The table below lists longitudinal speed of sound, elastic constant C11 and elastic constant C13 for 13 crystals of space group R3m, all calculated with MACE-MPA-0 in MACE.

\begin{tabular}{lrrr}
\hline
crystal & longitudinal speed of sound (km/s) & C11 (GPa) & C13 (GPa) \\
\hline
Zn3Hg2Se4S & 3.532 & 80 & 32.2 \\
In7Sb3P4 & 3.890 & 83 & 32.9 \\
ZrHf4C4O & 6.373 & 495 & 143.0 \\
In4BiSbP2 & 3.400 & 69 & 33.2 \\
Ga4InAs5 & 4.269 & 101 & 31.1 \\
Li4CdRh2Pb & 3.516 & 106 & 33.0 \\
NbCrSiC & 6.468 & 242 & 124.4 \\
MgSc2O4 & 7.743 & 222 & 76.4 \\
Mg2Zn5O7 & 6.280 & 203 & 79.8 \\
Ni2PdPt & 4.828 & 334 & 132.9 \\
Zr3Hf2Pb5O15 & 4.831 & 227 & 76.2 \\
LuScO3 & 5.920 & 239 & 101.0 \\
MgSnN2 & 6.489 & 220 & 70.2 \\
\hline
\end{tabular}

For the longitudinal speed of sound, the extremes are MgSc2O4 (7.743 km/s) and In4BiSbP2 (3.400 km/s). The elastic constant C11 and the longitudinal speed of sound move in the same direction for most of these crystals, with a higher elastic constant C11 generally meaning a higher longitudinal speed of sound. The tendency does not hold for Ni2PdPt and MgSnN2. The elastic constant C11 is 334 GPa for Ni2PdPt and 220 GPa for MgSnN2, while the longitudinal speed of sound is 4.828 km/s and 6.489 km/s respectively, so the longitudinal speed of sound of Ni2PdPt is lower. A mean longitudinal speed of sound of 6.837 km/s holds for the 3 crystals that contain magnesium, while the rest average 4.703 km/s.